LDA (VWN) calculations in FLEUR MaX-R8.1 supply the Fermi velocity and density of states near the Fermi level for the 9 crystals of the CdI2 type of this table. Before these calculations, the structures had been relaxed with PBE. No calculation is needed for the mean atomic mass, which the formula fixes.

| crystal | mean Fermi velocity (×10⁵ m/s) | mean atomic mass (u) | DOS within 0.2 eV of the Fermi level (states/eV per atom) |
|---|---|---|---|
| Co2Rh | 2.94 | 74 | 1.396 |
| Nb2C | 2.98 | 66 | 0.490 |
| Co2Pd | 3.60 | 75 | 0.920 |
| CoCu2 | 3.62 | 62 | 0.856 |
| Co2Ag | 3.94 | 75 | 0.729 |
| V2Mn | 4.06 | 52 | 0.759 |
| Cu2Ir | 4.10 | 106 | 0.732 |
| Cu2Pt | 8.02 | 107 | 0.373 |
| Al2Si | 13.63 | 27 | 0.403 |

The Fermi velocity ranges from 2.94 ×10⁵ m/s for Co2Rh to 13.63 ×10⁵ m/s for Al2Si. Where the Fermi velocity is higher, the density of states near the Fermi level is usually lower. V2Mn runs against this: its Fermi velocity is higher than that of Nb2C (4.06 ×10⁵ m/s against 2.98 ×10⁵ m/s), yet its density of states near the Fermi level is higher (0.759 states/eV per atom against 0.490 states/eV per atom).